# Minimum direct gap, effective hole mass and effective electron mass for a set of crystals of space group P3m1

Below are minimum direct gap, effective hole mass and effective electron mass of 7 crystals of space group P3m1. They come from PBE+D3(BJ) calculations run in SIESTA. Structure relaxation was done separately, with PBE. Unlike the other columns, the mean atomic mass follows from the formula and was not calculated. Whether all of these crystals can be made is not shown by the calculations. Some exist only on paper.

```
crystal	mean atomic mass (u)	minimum direct gap (eV)	hole mass (mₑ)	electron mass (mₑ)
Mg3Zn2CdO6	34.34	0.628	0.87	0.282
Mg3Cd3SeS5	54.12	1.793	0.57	0.207
MgZn2Cd3S6	57.05	1.533	0.50	0.171
SiSnC2	42.70	2.163	0.45	0.360
ZnCdSeS	72.21	0.848	0.34	0.109
Zn2Cd5HgSe8	95.32	0.311	0.17	0.046
AlGa2As2P	57.87	0.884	0.16	0.077
```

Where the mean atomic mass is higher, the effective electron mass is usually smaller. One exception involves SiSnC2 and Mg3Zn2CdO6. Of the two, SiSnC2 has the higher mean atomic mass, 42.70 u to 34.34 u. Its effective electron mass, at 0.360 mₑ, is larger than the 0.282 mₑ of Mg3Zn2CdO6.

The 3 crystals that contain selenium have a mean effective electron mass of 0.121 mₑ. The others average 0.223 mₑ. SiSnC2 has the largest effective electron mass in the table, at 0.360 mₑ. Zn2Cd5HgSe8 has the smallest, at 0.046 mₑ.